Calculated elastic constant C12 and formation energy of crystals of space group P-62m that contain palladium

Calculated values of elastic constant C12 and formation energy for 12 crystals of space group P-62m that contain palladium are collected in the table. The calculations used PET-OMat-S in UPET.

```json
[
  {"crystal": "PdRuSi", "C12 (GPa)": 197, "formation energy (eV/atom)": -0.423},
  {"crystal": "Co2NiPdAs2", "C12 (GPa)": 195, "formation energy (eV/atom)": -0.101},
  {"crystal": "PdPtP", "C12 (GPa)": 192, "formation energy (eV/atom)": -0.391},
  {"crystal": "PdPtSi", "C12 (GPa)": 189, "formation energy (eV/atom)": -0.717},
  {"crystal": "Pd3Pt3Si2Ge", "C12 (GPa)": 183, "formation energy (eV/atom)": -0.622},
  {"crystal": "PdPtGe", "C12 (GPa)": 163, "formation energy (eV/atom)": -0.488},
  {"crystal": "PdWGe", "C12 (GPa)": 150, "formation energy (eV/atom)": 0.137},
  {"crystal": "CoPdSi", "C12 (GPa)": 143, "formation energy (eV/atom)": -0.505},
  {"crystal": "CuPdP", "C12 (GPa)": 128, "formation energy (eV/atom)": -0.184},
  {"crystal": "MnPdSi", "C12 (GPa)": 119, "formation energy (eV/atom)": -0.381},
  {"crystal": "VPdSi", "C12 (GPa)": 108, "formation energy (eV/atom)": -0.480},
  {"crystal": "ZrHfAl2Pd2", "C12 (GPa)": 89, "formation energy (eV/atom)": -0.758}
]
```

The formation energy is highest for PdWGe (0.137 eV/atom) and lowest for ZrHfAl2Pd2 (-0.758 eV/atom). The formation energy does not follow the elastic constant C12 in any clear way across these crystals. On average, the formation energy is -0.521 eV/atom for the 6 crystals that contain silicon and -0.297 eV/atom for the others.